## Films with (100) faces compared by mean nearest-neighbour distance, minimum direct gap and ionisation energy

Listed below are 10 films with (100) faces, each with its mean nearest-neighbour distance, minimum direct gap and ionisation energy, all calculated with LDA as implemented in GPAW.

```
crystal	crystal structure	film	mean nearest-neighbour distance (Å)	minimum direct gap (eV)	ionisation energy (eV)
GaCu2BSe4(100)	I-4	13.3 Å	2.15	0.5	5.5
ZnHg4Te5(100)	Imm2	4.5 Å	2.64	1.4	5.2
ZnGeN2(100)	Pna2_1	5.4 Å	1.79	1.6	5.9
KAuCl4(100)	I4/mcm	7.1 Å	2.42	1.6	7.1
GaAlP2(100)	Pmn2_1	7.7 Å	2.32	1.8	5.9
Ga2S3(100)	Imm2	9.1 Å	2.22	1.9	6.2
Li2LuCl5(100)	I4/m	4.0 Å	2.36	1.9	6.9
CsPbBr3(100)	I4/mcm	15.9 Å	2.99	1.9	5.9
LiAgS(100)	Cmcm	6.8 Å	2.35	2.2	5.2
Zn3SeS2(100)	Imm2	5.7 Å	2.26	2.2	6.0
```

In these data, knowledge of the ionisation energy gives little indication of the minimum direct gap.